### Table of maximum atomic spin moment and band gap for crystals of space group R-3

This table collects calculated maximum atomic spin moment and band gap for 9 crystals of space group R-3, obtained with mBJ in VASP. A prior relaxation with r2SCAN provided the crystal structures for these calculations. The mean atomic mass requires no calculation beyond the formula itself.

```
crystal    max. spin moment of an atom (μB)  band gap (eV)  mean atomic mass (u)
Ba2LaRuO6                               2.1           1.64                  61.1
NaY2FeO6                                2.5           1.78                  35.3
MnGeO3                                  4.5           3.12                  35.1
CdCoC2O6                                2.8           4.85                  29.1
CaMnC2O6                                4.6           4.43                  21.5
MnSnO3                                  4.5           1.82                  44.3
La2ScFeO6                               4.1           2.08                  47.5
ZrMnO3                                  4.5           3.25                  38.8
Mn3TeO6                                 4.6           1.84                  38.8
```

The largest band gap in the table belongs to CdCoC2O6 (4.85 eV), the smallest to Ba2LaRuO6 (1.64 eV). Crystals with a larger band gap mostly have a lower mean atomic mass, though not without exception. The tendency does not hold for La2ScFeO6 and NaY2FeO6. With 2.08 eV against 1.78 eV, La2ScFeO6 leads in band gap, while its mean atomic mass of 47.5 u is higher than the 35.3 u of NaY2FeO6.